**Calculated maximum gap near the Fermi level, change in volume per atom, substitution energy and distance to the site's neighbours for point defects in crystals that contain zinc**

The table below lists the maximum gap near the Fermi level, change in volume per atom, substitution energy and distance to the site's neighbours of 8 point defects in crystals that contain zinc, calculated with PBEsol in VASP 6.6.1.

| crystal | crystal structure | defect | max. gap near the Fermi level (eV) | change in volume (%) | substitution energy (eV) | mean distance to neighbours (Å) |
|---|---|---|---|---|---|---|
| ZnSiN2 | R3m | Ge-doped, cell of 28 atoms | 0.40 | 1.4 | 1.856 | 1.762 |
| MgZnO2 | R3m | Y-doped, cell of 32 atoms | 1.14 | 3.7 | -0.460 | 2.122 |
| Zn3CdSeS3 | P3m1 | Mg-doped, +3% biaxial strain in the (0001) plane, cell of 32 atoms | 1.35 | 0.4 | -1.367 | 2.474 |
| CaZn2P2 | P-3m1 | Se-doped, cell of 30 atoms | 0.72 | 1.7 | 0.144 | 2.635 |
| ZnGeCS | I2_12_12_1 | Se-doped, cell of 32 atoms | 0.41 | 1.0 | 0.506 | 2.441 |
| ZnAg2SiO4 | Pc | Ga-doped, cell of 32 atoms | 0.48 | 0.9 | 4.439 | 1.855 |
| ZnO | zinc blende | Y-doped, cell of 32 atoms | 0.71 | 3.3 | -3.599 | 2.133 |
| SrZn2P2 | P-3m1 | Si-doped, cell of 30 atoms | 0.49 | 0.5 | 1.832 | 2.447 |

On the whole, the maximum gap near the Fermi level runs against the substitution energy. Where the substitution energy is higher, the maximum gap near the Fermi level is usually smaller. Compare Y-doped MgZnO2 with Y-doped ZnO. The former has the higher substitution energy, -0.460 eV against -3.599 eV, but its maximum gap near the Fermi level is larger, 1.14 eV against 0.71 eV. Of the crystals in the table, Ga-doped ZnAg2SiO4 has the highest substitution energy, at 4.439 eV, and Y-doped ZnO has the lowest, at -3.599 eV. Defects here carry no charge, and their energies are taken relative to the pure elements with which atoms are exchanged.